## Results for crystals of space group I4/mcm that contain boron: density of states near the Fermi level and lattice parameter a

Entries: 7 crystals of space group I4/mcm that contain boron. Columns: density of states near the Fermi level and lattice parameter a, as calculated with PBEsol in VASP.

| crystal | DOS within 0.2 eV of the Fermi level (states/eV per atom) | a (Å) |
|---|---|---|
| Ta2B | 0.472 | 5.755 |
| Nb2B | 0.564 | 5.745 |
| W2B | 0.574 | 5.542 |
| Pd2B | 0.390 | 5.358 |
| Mn2B | 0.809 | 5.012 |
| Fe2B | 0.834 | 4.988 |
| Co2B | 1.064 | 4.901 |

The lattice parameter a is largest for Ta2B and smallest for Co2B, at 5.755 Å and 4.901 Å. In most cases a higher density of states near the Fermi level comes with a smaller lattice parameter a. Nb2B and Pd2B run against this: Nb2B has the higher density of states near the Fermi level (0.564 states/eV per atom against 0.390 states/eV per atom), yet its lattice parameter a is larger, 5.745 Å against 5.358 Å.